Using ABINIT 10.8.3 with PBE, the formation energy and band gap were calculated for 12 crystals that contain germanium, and the results are collected below.

\begin{tabular}{lrr}
\hline
crystal & formation energy (eV/atom) & band gap (eV) \\
\hline
Ge3Pb2C3 (P3m1) & 0.458 & 0.000 \\
TiGeO4 (Pnc2) & -2.276 & 2.427 \\
Zr3Si2GeN8 (Pm) & -0.948 & 1.812 \\
SiGe (R3m) & 0.021 & 0.505 \\
SrGeN2 (P4/nmm) & -0.377 & 0.000 \\
Hf2Ge3SnN8 (Pm) & -0.374 & 1.109 \\
SiGe2Sn3 (P3m1) & 0.072 & 0.000 \\
YCd2Ge2 (P-3m1) & -0.310 & 0.000 \\
ZrSiGe2 (Amm2) & -0.085 & 0.000 \\
GeSn3O8 (C2/m) & -1.535 & 0.605 \\
HfGeO4 (I4\_1md) & -2.438 & 1.864 \\
TiSi2GeN4O2 (P1) & -1.382 & 2.612 \\
\hline
\end{tabular}

Of all entries, the formation energy is highest for Ge3Pb2C3, at 0.458 eV/atom, and lowest for HfGeO4, at -2.438 eV/atom. Crystals with a larger band gap tend to have a lower formation energy.

The tendency does not hold for SiGe and SrGeN2. Although SiGe has a larger band gap (0.505 eV, against 0.000 eV for SrGeN2), its formation energy of 0.021 eV/atom is higher than the -0.377 eV/atom of SrGeN2. Separating the table into the 4 crystals that contain oxygen and the rest gives mean values of formation energy of -1.908 eV/atom and -0.193 eV/atom, respectively.